# Table of band gaps for crystals of three elements

For 9 crystals of three elements I calculated the band gaps with PBE0, running the calculations in PySCF 2.15.1. The results are in the table that follows. For the structures themselves I relied on a prior relaxation with PBEsol. I did not calculate the mean atomic mass. It comes directly from the chemical formula.

```
crystal               mean atomic mass (u)  band gap (eV)
CrMoO6 (Amm2)                         30.5          3.392
TiSnO4 (Cmmm)                         38.4          3.965
YGaN2 (P3m1)                          46.7          2.712
Li2CuSb (F-43m)                       49.8          1.454
Ca3SnO (Pm-3m)                        51.0          0.785
CuAgCl2 (P-4m2)                       60.6          2.098
VRuSb (half-Heusler)                  91.3          1.862
VOsSb (half-Heusler)                 121.0          1.822
Pb2SeS (R-3m)                        131.4          1.313
```

I find the largest band gap for TiSnO4, 3.965 eV, and the smallest for Ca3SnO, 0.785 eV. A higher mean atomic mass usually goes with a smaller band gap here. VOsSb and Ca3SnO go against this: with 121.0 u against 51.0 u, VOsSb has the higher mean atomic mass, while its band gap (1.822 eV) is larger than that of Ca3SnO (0.785 eV).